# Computed defect formation energy and maximum shift of a host atom for germanium vacancies

The entries in the table are the defect formation energy and maximum shift of a host atom of 9 germanium vacancies, computed with PET-MAD-S 1.6 in UPET 0.3.1.

| crystal | crystal structure | defect | defect formation energy (eV) | max. shift of a host atom (Å) |
|---|---|---|---|---|
| Si5Ge3 | R3m | Ge vacancy (site 3 of 3), cell of 31 atoms | 3.86 | 0.25 |
| Si2GeC | P3m1 | Ge vacancy, +2% biaxial strain in the (0001) plane, cell of 35 atoms | 3.45 | 0.43 |
| Si2Ge | C2/m | Ge vacancy, −3% biaxial strain in the (001) plane, cell of 35 atoms | 3.13 | 0.51 |
| SiGe3 | Imm2 | Ge vacancy (next to 2 Ge and 2 Si), cell of 31 atoms | 3.10 | 0.54 |
| Ge | diamond | Ge vacancy, cell of 31 atoms | 2.52 | 0.38 |
| Si4Ge | Cm | Ge vacancy (site 2 of 2), cell of 29 atoms | 4.00 | 0.42 |
| Ge3N4 | Fd-3m | Ge vacancy (4-fold site), cell of 27 atoms | 8.24 | 0.27 |
| SiGe7 | P3m1 | Ge vacancy (site 4 of 7), cell of 31 atoms | 2.60 | 0.37 |
| Ge2Sn | P3m1 | Ge vacancy (next to 1 Ge and 3 Sn), cell of 23 atoms | 1.81 | 0.36 |

The defect formation energy ranges from 1.81 eV for the Ge vacancy in Ge2Sn to 8.24 eV for the Ge vacancy in Ge3N4. Between the maximum shift of a host atom and the defect formation energy there is no clear relation in this table. We treat the defects as neutral and give their energies for the exchange of atoms with the pure elements.